The table below lists the Poisson's ratio, band gap and Young's modulus of 16 crystals that contain oxygen. I calculate all values with PBEsol in the unnamed plane-wave code.

```
crystal     structure  Poisson's ratio  band gap (eV)  Young's modulus (GPa)
RbKW2O6         Fm-3m           0.2455           0.00                  334.6
Zr5TiO6           P-6           0.2597           0.00                  309.6
Ba2CaTi3O9      P-3m1           0.2486           1.82                  276.1
BaSrZrTiO6      F-43m           0.2582           2.42                  251.8
MgTa2SiO8          P2           0.2993           3.36                  247.5
TiO2             Pbca           0.3225           2.34                  225.8
ScGa2InO6        Imm2           0.3192           2.30                  205.7
Ba2InSbO6      P4/mmm           0.2534           0.00                  198.0
TiCrO3            R3c           0.3595           0.00                  183.3
Ca2Ir2O5         Pbam           0.3372           0.00                  175.7
Sr3Cu2PbO6        P-1           0.2931           0.00                  133.3
Bi2SeO6          Ccce           0.3302           2.15                  116.3
Nb3SnPb2O9      P-3m1           0.4134           0.00                  101.6
CaWO4          I4_1/a           0.3249           4.09                   85.8
BaCaW2O8          I-4           0.3307           4.24                   70.5
LuTaO4         Pmn2_1           0.4071           4.35                   60.5
```

The Poisson's ratio is highest for Nb3SnPb2O9, at 0.4134, and lowest for RbKW2O6, at 0.2455. Crystals with a higher Young's modulus mostly have a lower Poisson's ratio, though not without exception. Compare TiCrO3 with CaWO4. The Young's modulus is 183.3 GPa for TiCrO3 and 85.8 GPa for CaWO4. The Poisson's ratio is 0.3595 and 0.3249. So TiCrO3 has the higher Young's modulus and yet the higher Poisson's ratio. One more counterexample involves Ba2InSbO6 and MgTa2SiO8. For Ba2InSbO6 the Young's modulus is 198.0 GPa, and for MgTa2SiO8 it is 247.5 GPa, so MgTa2SiO8 has the higher Young's modulus, but the Poisson's ratio of MgTa2SiO8 (0.2993) is higher than that of Ba2InSbO6 (0.2534).